Calculated effective hole mass and band gap for crystals that contain sulfur

We calculated the effective hole mass and band gap of 9 crystals that contain sulfur with PBE in VASP 6.6.1. The table gives the values.

| crystal | structure | hole mass (mₑ) | band gap (eV) |
|---|---|---|---|
| Zn4TeSe2S | Ama2 | 0.232 | 1.07 |
| Na2ZnS2 | P2_1/c | 0.708 | 2.30 |
| Zn5Te2SeS2 | C222 | 0.251 | 0.96 |
| Cu2HgSiS4 | I-4 | 0.334 | 0.65 |
| Mg6TeSe2S3 | P4/mmm | 0.488 | 1.47 |
| Zn3Cd3Te2Se2S2 | Pc | 0.192 | 0.64 |
| NaLiS | half-Heusler | 0.908 | 3.09 |
| ZnPb4Se4S | I4mm | 0.268 | 0.44 |
| Pb3SeS2 | P3m1 | 0.620 | 0.98 |

NaLiS gave the largest effective hole mass of all the crystals listed (0.908 mₑ), and Zn3Cd3Te2Se2S2 gave the smallest effective hole mass (0.192 mₑ). Crystals with a larger band gap mostly had a larger effective hole mass as well. Zn4TeSe2S did not follow this tendency. Its band gap was larger than that of Cu2HgSiS4 (1.07 eV against 0.65 eV), yet its effective hole mass was smaller, at 0.232 mₑ against 0.334 mₑ. We compared the 6 crystals that contain selenium with the rest: their mean effective hole mass was 0.342 mₑ, compared with 0.650 mₑ for the others.

Band gaps from PBE tend to be smaller than those found by measurement.